For 10 point defects in crystals that contain aluminium, the maximum shift of a host atom, maximum gap near the Fermi level and maximum atomic spin moment were computed with PBE, using VASP. The results are given in the table.

```
crystal     crystal structure                                                                  defect  max. shift of a host atom (Å)  max. gap near the Fermi level (eV)  max. spin moment of an atom (μB)
Al2AsP                  P-4m2                                             P vacancy, cell of 31 atoms                          0.215                               0.953                               0.0
AlN                         –                                      N vacancy, sheet, cell of 31 atoms                          0.055                               2.792                               0.0
Al2PN                     R3m  P vacancy, +0.75% biaxial strain in the (0001) plane, cell of 27 atoms                          0.351                               0.446                               0.1
Al2InAs2P                Imm2                      Al-on-As antisite (next to 4 Al), cell of 30 atoms                          0.111                               0.658                               0.1
Al3As2P                 I-4m2                                     Al-on-As antisite, cell of 30 atoms                          0.135                               0.502                               0.2
ScAlGa2O6                  R3                                            Al vacancy, cell of 39 atoms                          0.266                               3.883                               0.3
Al2O3                     R-3                              Al vacancy (site 2 of 3), cell of 39 atoms                          0.320                               5.426                               0.3
Al2GaInO6                  R3                              Al vacancy (site 1 of 2), cell of 39 atoms                          0.282                               2.469                               0.4
Al2Ga2GeO8                 Cm                              Al vacancy (4-fold site), cell of 25 atoms                          0.269                               2.470                               0.5
AlF3                ReO3 type                                        F interstitial, cell of 33 atoms                          0.034                               6.996                               0.7
```

Of all the crystals listed, the P vacancy in Al2PN has the largest maximum shift of a host atom, at 0.351 Å. The smallest value belongs to the F interstitial in AlF3, at 0.034 Å. We see no clear trend connecting the maximum gap near the Fermi level to the maximum shift of a host atom here. Averaged over the 4 crystals that contain oxygen, the maximum shift of a host atom is 0.284 Å. For the remaining crystals the mean is 0.150 Å.